The table lists the band gap and effective electron mass of 9 crystals that contain tin. We calculate all values with MS2 in VASP. All calculations use structures that we first relax with r2SCAN.

```json
[
  {"crystal": "CsSnIBr2 (P4/mmm)", "band gap (eV)": 0.328, "electron mass (mₑ)": 0.1},
  {"crystal": "Sr2Sn (Pnma)", "band gap (eV)": 0.359, "electron mass (mₑ)": 0.2},
  {"crystal": "Ge3Sn3N8 (R-3m)", "band gap (eV)": 0.719, "electron mass (mₑ)": 0.1},
  {"crystal": "Sn2OF2 (P4_2/nmc)", "band gap (eV)": 2.104, "electron mass (mₑ)": 0.5},
  {"crystal": "RbSn2Sb3O12 (R-3)", "band gap (eV)": 2.164, "electron mass (mₑ)": 0.4},
  {"crystal": "WSnO5 (C2)", "band gap (eV)": 2.495, "electron mass (mₑ)": 1.3},
  {"crystal": "RbSn2As3O12 (R-3)", "band gap (eV)": 3.102, "electron mass (mₑ)": 0.4},
  {"crystal": "RbSn2N3O12 (R-3)", "band gap (eV)": 3.163, "electron mass (mₑ)": 0.7},
  {"crystal": "ZrHfSn2O8 (Pm)", "band gap (eV)": 3.246, "electron mass (mₑ)": 0.5}
]
```

A larger effective electron mass mostly goes with a larger band gap in this set. One exception is WSnO5: its effective electron mass is larger than that of ZrHfSn2O8 (1.3 mₑ against 0.5 mₑ), yet its band gap is smaller (2.495 eV against 3.246 eV). Sn2OF2 and RbSn2As3O12 form another exception. Sn2OF2 has the larger effective electron mass (0.5 mₑ versus 0.4 mₑ), yet its band gap is smaller (2.104 eV versus 3.102 eV).

These calculations do not show whether all of these crystals can be made, and some of them exist only on paper.